### Table of Young's modulus and mean nearest-neighbour distance for crystals that contain silicon

What follows is a table of Young's modulus and mean nearest-neighbour distance for 12 crystals that contain silicon, computed with MACE 0.3.16 at the MACE-MPA-0 level. These results do not establish that all of the crystals can be made. Some of them exist only on paper.

```
crystal,Young's modulus (GPa),mean nearest-neighbour distance (Å)
SiGe3O8 (P2/m),357.91,1.85
Fe2Co6NiSi3 (I4/mmm),196.79,2.40
SnSiO4 (Pnc2),148.24,1.79
FePtSiGe (P2_1),104.00,2.35
TiNiSi2 (P4/mmm),175.72,2.56
PdPt7Si4Ge4 (Cm),145.00,2.46
TaSi2SbO8 (I-4m2),178.25,1.75
Ti3PdSi4 (Pc),103.41,2.46
NdMn6Si6 (P6/mmm),192.30,2.48
TaSi8SnC10 (Pm),269.84,1.92
SiGe2SnO8 (P2/m),312.12,1.89
HfMoSi4 (P4/mmm),311.03,2.60
```

There is no evident connection between the mean nearest-neighbour distance and the Young's modulus of the crystals listed here. The mean nearest-neighbour distance ranges from 1.75 Å for TaSi2SbO8 up to 2.60 Å for HfMoSi4.